### Density of states near the Fermi level, surface energy, work function and mean nearest-neighbour distance of films that contain vanadium

The table lists the density of states near the Fermi level, surface energy, work function and mean nearest-neighbour distance of 7 films that contain vanadium, all calculated with PBE in GPAW.

```
crystal,crystal structure,film,DOS within 0.2 eV of the Fermi level (states/eV per atom),surface energy (J/m²),work function (eV),mean nearest-neighbour distance (Å)
NbVC(11-20),P3m1,6.1 Å,0.994,3.097,3.394,2.0223
Ta2VSi6(001),C222,6.5 Å,0.929,2.300,4.113,2.5560
ScVSi4(110),F222,6.3 Å,0.487,1.626,4.120,2.4649
V2WGe6(001),C222,6.6 Å,1.200,1.440,4.350,2.5678
V2BC(110),P4/mmm,6.3 Å,0.284,1.376,4.573,2.0561
TiVGe4(110),F222,6.5 Å,0.653,1.149,4.319,2.5295
VS(100),Pnma,11.7 Å,0.869,1.004,4.973,2.3216
```

Sorting the table by surface energy shows the work function decreasing for the most part. An exception is V2WGe6(001): its surface energy is higher than that of TiVGe4(110) (1.440 J/m² against 1.149 J/m²), yet its work function is larger (4.350 eV against 4.319 eV). Of the crystals in the table, NbVC(11-20) has the highest surface energy, at 3.097 J/m², and VS(100) the lowest, at 1.004 J/m².